VASP 6.6.1 calculations at the PBE level were carried out for 6 crystals of space group P-3m1, and the resulting mean nearest-neighbour distance, density and basal-plane Drude plasma energy are tabulated below.

| crystal | mean nearest-neighbour distance (Å) | density (g/cm³) | basal-plane Drude plasma energy (eV) |
|---|---|---|---|
| IrRu | 2.66 | 17.2 | 8.1 |
| RhRu | 2.64 | 12.2 | 7.7 |
| CoIr | 2.55 | 16.0 | 7.3 |
| CoRu | 2.51 | 10.6 | 6.2 |
| NiRu | 2.53 | 10.6 | 5.8 |
| Zr2TaC3 | 2.29 | 8.9 | 5.0 |

Of all entries, the basal-plane Drude plasma energy is highest for IrRu (8.1 eV) and lowest for Zr2TaC3 (5.0 eV). The mean nearest-neighbour distance is mostly larger where the basal-plane Drude plasma energy is higher. Against this trend, the mean nearest-neighbour distance of CoRu (2.51 Å) is smaller than that of NiRu (2.53 Å), even though the basal-plane Drude plasma energy of CoRu (6.2 eV) is higher than that of NiRu (5.8 eV). A steady rise of the basal-plane Drude plasma energy is observed down the group in the series CoRu 6.2 eV, RhRu 7.7 eV, IrRu 8.1 eV, in which only one element is changed.